### Computed formation energy and mean nearest-neighbour distance for a set of crystals of space group Pmma

The table lists the calculated formation energy and mean nearest-neighbour distance of 11 crystals of space group Pmma. All values were obtained with MACE-MPA-0 in MACE 0.3.16.

| crystal | formation energy (eV/atom) | mean nearest-neighbour distance (Å) |
|---|---|---|
| ZrTiO4 | -3.3317 | 2.0083 |
| HfSiO4 | -3.1508 | 1.7334 |
| ZrSiO4 | -3.0544 | 1.7423 |
| TiSiO4 | -3.0330 | 1.6873 |
| HfNi2Si | -0.5658 | 2.4420 |
| InPd2Sb | -0.4654 | 2.7636 |
| TiAu | -0.3659 | 2.8404 |
| MgCd | -0.1041 | 3.0812 |
| ZrHfNb2W2 | -0.0722 | 2.8789 |
| CuRh | 0.1022 | 2.5772 |
| AgMo | 0.4726 | 2.6748 |

In most cases, a higher formation energy goes with a larger mean nearest-neighbour distance. TiSiO4 and ZrTiO4 depart from this tendency. The formation energy of TiSiO4 is higher (-3.0330 eV/atom against -3.3317 eV/atom), but its mean nearest-neighbour distance is smaller (1.6873 Å against 2.0083 Å). CuRh and TiAu form another exception. Of the two, CuRh has the higher formation energy, 0.1022 eV/atom against -0.3659 eV/atom, but its mean nearest-neighbour distance of 2.5772 Å is smaller than the 2.8404 Å of TiAu.